### Crystals of three elements compared by transverse speed of sound and elastic constant C13

None of the numbers in this table were measured. They are the transverse speed of sound and elastic constant C13 of 12 crystals of three elements, computed with PBEsol in GPAW 26.7.0.

| crystal | structure | transverse speed of sound (km/s) | C13 (GPa) |
|---|---|---|---|
| CsGeBr3 | R3m | 1.57 | 8.1 |
| NaGaS2 | I4/mcm | 2.36 | 10.8 |
| GaAsS4 | I-4 | 2.04 | 22.1 |
| Al2HgTe4 | I-4 | 1.75 | 25.3 |
| Zn3Te2Se | P3m1 | 2.12 | 30.9 |
| YVAl6 | I4mm | 4.50 | 48.5 |
| ZrSiSe | P4/nmm | 3.66 | 80.9 |
| ZrNbC2 | P4/mmm | 5.23 | 108.7 |
| SiCO4 | I4_1md | 4.70 | 128.1 |
| ZrPb2O6 | P-3m1 | 2.57 | 142.3 |
| TiWGe | P-62m | 2.60 | 145.5 |
| ZrHfO4 | R-3m | 3.67 | 216.1 |

No crystal here exceeds ZrHfO4 in elastic constant C13, which reaches 216.1 GPa, and none falls below CsGeBr3, at 8.1 GPa. The elastic constant C13 and the transverse speed of sound are broadly linked, in that crystals with a higher elastic constant C13 mostly show a higher transverse speed of sound. The tendency does not hold everywhere. Compared with YVAl6, ZrPb2O6 has a higher elastic constant C13 (142.3 GPa against 48.5 GPa) but a lower transverse speed of sound (2.57 km/s against 4.50 km/s).